### Table of density of states near the Fermi level and work function for films with (010) faces

Listed here are 7 films with (010) faces with their density of states near the Fermi level and work function, calculated at the LDA level using GPAW 26.7.0 with local orbitals. The crystal structures were relaxed beforehand with a different method, PBE.

```
crystal                           film  DOS within 0.2 eV of the Fermi level (states/eV per atom)  work function (eV)
AgPdSn2(010)    8 Å, Ag at the surface                                                        0.4                4.57
AuPdSn2(010)    8 Å, Au at the surface                                                        0.4                4.72
Ta2Nb2PN3(010)  12 Å, P at the surface                                                        0.5                5.14
PdSn(010)       8 Å, Pd at the surface                                                        0.5                4.65
Ta2Nb2CN3(010)  12 Å, C at the surface                                                        0.3                4.87
PdPtSn2(010)    8 Å, Pt at the surface                                                        0.5                4.71
TaNbN2(010)     12 Å, N at the surface                                                        0.4                4.30
```

Among these crystals, the work function reaches its maximum of 5.14 eV for Ta2Nb2PN3(010) and its minimum of 4.30 eV for TaNbN2(010). No clear trend links the densities of states near the Fermi level in the table to the work functions.